# Calculated maximum atomic spin moment, maximum gap near the Fermi level and distance to the site's neighbours of rhenium-doped crystals

The maximum atomic spin moment, maximum gap near the Fermi level and distance to the site's neighbours of 8 rhenium-doped crystals have been calculated with PBEsol, using the unnamed plane-wave code. The results are collected in the following table.

| crystal | crystal structure | defect | max. spin moment of an atom (μB) | max. gap near the Fermi level (eV) | mean distance to neighbours (Å) |
|---|---|---|---|---|---|
| ZnTe | zinc blende | Re-doped, cell of 32 atoms | 0.5 | 0.61 | 2.568 |
| PbTiO3 | P4mm | Re-doped, cell of 40 atoms | 1.3 | 0.66 | 2.435 |
| ZnS | P6_3mc | Re-doped, cell of 32 atoms | 0.4 | 1.16 | 2.277 |
| MgO | rock salt | Re-doped, cell of 54 atoms | 0.6 | 3.32 | 2.179 |
| TaInO4 | P2/c | Re-doped, cell of 24 atoms | 0.9 | 2.28 | 1.966 |
| SiO2 | P4_2/mnm | Re-doped, cell of 48 atoms | 0.5 | 2.08 | 1.943 |
| LiNbO3 | R3c | Re-doped, cell of 40 atoms | 0.8 | 2.07 | 1.942 |
| LaNbO4 | I4_1/a | Re-doped, cell of 48 atoms | 0.9 | 2.60 | 1.851 |

- A tendency is seen for the maximum gap near the Fermi level to fall as the distance to the site's neighbours rises: a larger distance to the site's neighbours mostly goes with a smaller maximum gap near the Fermi level.
- An exception is found in Re-doped MgO and Re-doped LiNbO3: the distance to the site's neighbours of Re-doped MgO is larger (2.179 Å against 1.942 Å), yet its maximum gap near the Fermi level is larger (3.32 eV against 2.07 eV).
- The smallest distance to the site's neighbours was calculated for Re-doped LaNbO4 and the largest for Re-doped ZnTe, with values of 1.851 Å and 2.568 Å respectively.